# Density and band gap of crystals of space group P3m1

The density and band gap in the following table were computed in VASP 6.6.1 with PBE, for 15 crystals of space group P3m1.

| crystal | density (g/cm³) | band gap (eV) |
|---|---|---|
| ZnBe5Se6 | 4.39 | 2.11 |
| MgSnSb2 | 4.47 | 0.00 |
| Al5InAs6 | 3.95 | 0.92 |
| MgZn2Te3 | 4.78 | 1.22 |
| BiP | 7.77 | 0.00 |
| Zn3Se2S | 4.76 | 1.26 |
| MgCd3Te4 | 5.04 | 0.90 |
| AlGa3Sb4 | 4.99 | 0.00 |
| Zn3SeS2 | 4.40 | 1.43 |
| Be3Cd2O3 | 3.92 | 0.00 |
| GaInN2 | 6.34 | 0.22 |
| GaInSeS4 | 3.25 | 0.00 |
| GaIn3As4 | 5.25 | 0.00 |
| Cd5HgS6 | 5.02 | 0.63 |
| Zn2CdS3 | 4.25 | 1.41 |

The 5 crystals that contain zinc have a mean band gap of 1.49 eV, the others one of 0.27 eV. I don't see a clear connection between the band gap and the density in these results.

The densities here are probably a little too low, since PBE usually gives volumes slightly larger than measured.